Films that contain nitrogen, mean nearest-neighbour distance and electron affinity from calculation

Table contents: mean nearest-neighbour distance and electron affinity of 15 films that contain nitrogen, from LDA calculations performed with SIESTA 5.4.2.

```json
[
  {"crystal": "ZnSnN2(11-20)", "crystal structure": "R3m", "film": "5.1 Å", "mean nearest-neighbour distance (Å)": 1.9544, "electron affinity (eV)": 5.2},
  {"crystal": "Al2Ga3N5(110)", "crystal structure": "–", "film": "8 Å, Al at the surface", "mean nearest-neighbour distance (Å)": 1.9877, "electron affinity (eV)": 4.6},
  {"crystal": "Zr3Si3Br2N6F4(010)", "crystal structure": "–", "film": "7 Å, Br at the surface", "mean nearest-neighbour distance (Å)": 1.8180, "electron affinity (eV)": 3.1},
  {"crystal": "ScInN2(110)", "crystal structure": "P4/mmm", "film": "4.6 Å", "mean nearest-neighbour distance (Å)": 2.1694, "electron affinity (eV)": 3.9},
  {"crystal": "ZrSiN2F2(010)", "crystal structure": "–", "film": "7 Å, F at the surface", "mean nearest-neighbour distance (Å)": 1.7453, "electron affinity (eV)": 3.4},
  {"crystal": "ScN(11-20)", "crystal structure": "P6_3/mmc", "film": "9.2 Å", "mean nearest-neighbour distance (Å)": 2.0652, "electron affinity (eV)": 2.4},
  {"crystal": "Sc2Ga3N5(110)", "crystal structure": "–", "film": "8 Å, Sc at the surface", "mean nearest-neighbour distance (Å)": 2.0596, "electron affinity (eV)": 2.5},
  {"crystal": "InN(110)", "crystal structure": "zinc blende", "film": "7.1 Å", "mean nearest-neighbour distance (Å)": 2.1000, "electron affinity (eV)": 4.8},
  {"crystal": "AlGaAsN(11-20)", "crystal structure": "P3m1", "film": "7.0 Å", "mean nearest-neighbour distance (Å)": 2.0077, "electron affinity (eV)": 4.0},
  {"crystal": "Sc5InN6(100)", "crystal structure": "C2/m", "film": "6.8 Å", "mean nearest-neighbour distance (Å)": 2.1915, "electron affinity (eV)": 3.1},
  {"crystal": "Al4PN3(11-20)", "crystal structure": "P3m1", "film": "8.2 Å", "mean nearest-neighbour distance (Å)": 1.9002, "electron affinity (eV)": 3.6},
  {"crystal": "Zr3Si3N6Cl2F4(010)", "crystal structure": "–", "film": "7 Å, Cl at the surface", "mean nearest-neighbour distance (Å)": 1.7997, "electron affinity (eV)": 3.2},
  {"crystal": "Al2Ga4As3N3(11-20)", "crystal structure": "–", "film": "8 Å, N at the surface", "mean nearest-neighbour distance (Å)": 1.9730, "electron affinity (eV)": 4.8},
  {"crystal": "ZnSiN2(11-20)", "crystal structure": "P3m1", "film": "9.1 Å", "mean nearest-neighbour distance (Å)": 1.7550, "electron affinity (eV)": 4.0},
  {"crystal": "Si3N4(0001)", "crystal structure": "P6_3/m", "film": "4.4 Å", "mean nearest-neighbour distance (Å)": 1.6664, "electron affinity (eV)": 4.8}
]
```

Electron affinity and mean nearest-neighbour distance show no systematic correlation here. The mean nearest-neighbour distance of Sc5InN6(100), 2.1915 Å, is the maximum of the set. The minimum, 1.6664 Å, belongs to Si3N4(0001).